Using LAMMPS 22 Jul 2025 with EAM, surface energy and mean nearest-neighbour distance were calculated for 7 films that contain molybdenum. The table gives the results.

```
crystal,crystal structure,film,surface energy (J/m²),mean nearest-neighbour distance (Å)
TiMo(010),Cmmm,21.0 Å,1.76,2.764
TiMo2(010),Fmmm,9.1 Å,1.90,2.727
WMo2(001),Fmmm,6.7 Å,2.06,2.716
TaMo(010),Cmmm,9.3 Å,2.15,2.742
TiMo5(100),P2/m,11.0 Å,2.59,2.674
WMo(110),Cmme,5.1 Å,2.76,2.648
W2Mo(10-10),P-3m1,15.4 Å,2.99,2.702
```

Of all entries, TiMo(010) has the largest mean nearest-neighbour distance (2.764 Å) and WMo(110) the smallest (2.648 Å). Crystals with a larger mean nearest-neighbour distance mostly have a lower surface energy, though not in every case. Compare TaMo(010) with TiMo2(010). The mean nearest-neighbour distance of TaMo(010) is 2.742 Å, that of TiMo2(010) 2.727 Å, and yet the surface energy of TaMo(010) (2.15 J/m²) is higher than that of TiMo2(010) (1.90 J/m²).